For 7 crystals with the half-Heusler structure, the band gaps were calculated in VASP with r2SCANh, and the table collects the results. The structures had been relaxed beforehand with r2SCAN. The mean atomic mass was derived from the formula rather than computed.

```
crystal,mean atomic mass (u),band gap (eV)
LuNiSb,118.47,0.6
TiPdSn,91.00,1.0
YNiSb,89.79,0.7
NaSrSb,77.46,2.4
NaSrAs,61.84,2.2
ScPdP,60.78,1.1
NaSrP,47.19,2.5
```

A higher mean atomic mass tended to go with a smaller band gap. One exception was NaSrSb: its mean atomic mass was higher than that of ScPdP (77.46 u against 60.78 u), yet its band gap was larger (2.4 eV against 1.1 eV).